Ionisation energy and effective hole mass of single layers

PBE calculations in GPAW 26.7.0 with local orbitals gave the ionisation energy and effective hole mass listed here for 6 single layers.

```
crystal  ionisation energy (eV)  hole mass (mₑ)
Cd2AsI                      4.2           0.061
Sb2Te3                      4.7           0.962
Sb2Se3                      5.0           0.607
ZrSn3S8                     6.5           0.367
Sb2S3                       5.5           0.471
LiGaBr4                     6.7           0.913
```

The effective hole mass ranges from 0.061 mₑ for Cd2AsI to 0.962 mₑ for Sb2Te3. No clear trend connects ionisation energy with effective hole mass in this table.